This table brings together the minimum optical phonon frequency, shear modulus and bulk modulus of 10 crystals that contain silicon. The numbers come from calculations with SevenNet-0 in SevenNet 0.13.0.

```json
[
  {"crystal": "Pd3IrSi3Ge", "structure": "Pm", "min. optical phonon at Γ (cm⁻¹)": 62.37, "shear modulus (GPa)": 24.04, "bulk modulus (GPa)": 114.9},
  {"crystal": "SrZnSi2O6", "structure": "C2/c", "min. optical phonon at Γ (cm⁻¹)": 65.60, "shear modulus (GPa)": 50.80, "bulk modulus (GPa)": 97.3},
  {"crystal": "Si3Ge3N8", "structure": "C2", "min. optical phonon at Γ (cm⁻¹)": 170.18, "shear modulus (GPa)": 114.25, "bulk modulus (GPa)": 220.2},
  {"crystal": "LuTaSiGeO8", "structure": "I-4m2", "min. optical phonon at Γ (cm⁻¹)": 106.45, "shear modulus (GPa)": 78.53, "bulk modulus (GPa)": 192.4},
  {"crystal": "Co2Pt2Si3Ge", "structure": "Pm", "min. optical phonon at Γ (cm⁻¹)": 62.92, "shear modulus (GPa)": 42.79, "bulk modulus (GPa)": 161.8},
  {"crystal": "Si4GeSnN8", "structure": "Pm", "min. optical phonon at Γ (cm⁻¹)": 86.58, "shear modulus (GPa)": 76.00, "bulk modulus (GPa)": 175.7},
  {"crystal": "CoCuSiGe", "structure": "Pmn2_1", "min. optical phonon at Γ (cm⁻¹)": 82.87, "shear modulus (GPa)": 34.66, "bulk modulus (GPa)": 147.0},
  {"crystal": "PdPt3SiGe3", "structure": "Pm", "min. optical phonon at Γ (cm⁻¹)": 17.61, "shear modulus (GPa)": 15.79, "bulk modulus (GPa)": 135.7},
  {"crystal": "HfTaSiC", "structure": "R3m", "min. optical phonon at Γ (cm⁻¹)": 116.62, "shear modulus (GPa)": 69.34, "bulk modulus (GPa)": 173.8},
  {"crystal": "Hf2TiVSi4", "structure": "Pm", "min. optical phonon at Γ (cm⁻¹)": 81.32, "shear modulus (GPa)": 56.94, "bulk modulus (GPa)": 148.2}
]
```

The shear modulus spans from 15.79 GPa for PdPt3SiGe3 up to 114.25 GPa for Si3Ge3N8. Sorting the table by shear modulus shows that the minimum optical phonon frequency mostly increases along with it, in the sense that a higher shear modulus tends to go with a higher minimum optical phonon frequency. Not every crystal fits, though. SrZnSi2O6 has a shear modulus of 50.80 GPa against 34.66 GPa for CoCuSiGe, but its minimum optical phonon frequency, at 65.60 cm⁻¹, is lower than the 82.87 cm⁻¹ of CoCuSiGe.